I ran MACE-MPA-0 calculations in MACE for 8 point defects in crystals that contain zinc, and the table below gives the distance to the site's neighbours and change in volume per atom that came out of them.

```
crystal	crystal structure	defect	mean distance to neighbours (Å)	change in volume (%)
ZnSe	zinc blende	Fe-doped, cell of 54 atoms	2.462	-0.163
Mg5Zn2O7	R-3m	6.67% Al	1.990	0.749
ZnTe	wurtzite	Bi-doped, cell of 36 atoms	3.037	2.100
ZnCdTeSe	Pmm2	25% In	2.794	0.744
MgZn2O3	Cmc2_1	Al-doped, cell of 24 atoms	1.812	-0.393
MnZn4Se5	R3m	In-doped, cell of 30 atoms	2.665	1.636
MgZn5O6	P-3m1	6.67% Al	1.962	-0.130
Zn5Ni4Ag	P4/mmm	25% Fe	2.663	1.214
```

The change in volume per atom follows the distance to the site's neighbours fairly well, in the sense that crystals whose distance to the site's neighbours is larger mostly have a larger change in volume per atom too. An example that does not follow the pattern is ZnCdTeSe with 25% In, whose distance to the site's neighbours of 2.794 Å exceeds the 2.663 Å of Zn5Ni4Ag with 25% Fe, while the change in volume per atom of ZnCdTeSe with 25% In (0.744 %) is smaller than that of Zn5Ni4Ag with 25% Fe (1.214 %). If you separate out the 3 crystals that contain oxygen, their mean change in volume per atom is 0.075 %, against 1.106 % for the remaining ones. No crystal in the table has a change in volume per atom above that of Bi-doped ZnTe, which is 2.100 %, or below that of Al-doped MgZn2O3, which is −0.393 %.